## Computed lattice parameter c and lattice parameter b for crystals of space group Fmmm that contain fluorine

Below are 8 crystals of space group Fmmm that contain fluorine. The columns give their lattice parameter c and lattice parameter b. These values come from PBE+U calculations in VASP 6.6.1.

<table>
<tr><th>crystal</th><th>c (Å)</th><th>b (Å)</th></tr>
<tr><td>Cs2RbCo2F7</td><td>23.191</td><td>6.04</td></tr>
<tr><td>Rb2KCo2F7</td><td>22.104</td><td>5.91</td></tr>
<tr><td>CsK2Co2F7</td><td>21.727</td><td>5.96</td></tr>
<tr><td>K2NaCo2F7</td><td>21.172</td><td>5.80</td></tr>
<tr><td>CsNa2Co2F7</td><td>20.208</td><td>5.91</td></tr>
<tr><td>RbNa2Co2F7</td><td>19.990</td><td>5.84</td></tr>
<tr><td>KNa2Co2F7</td><td>19.857</td><td>5.80</td></tr>
<tr><td>Na3Co2F7</td><td>19.634</td><td>5.75</td></tr>
</table>

Crystals with a larger lattice parameter c mostly have a larger lattice parameter b as well. This is a tendency, not a strict rule. K2NaCo2F7 and RbNa2Co2F7 go against this tendency. K2NaCo2F7 has the larger lattice parameter c, 21.172 Å against 19.990 Å. Yet its lattice parameter b is smaller, 5.80 Å against 5.84 Å. Among the crystals here, 5 contain sodium. For these, the lattice parameter b averages 5.82 Å. For all others it averages 5.97 Å.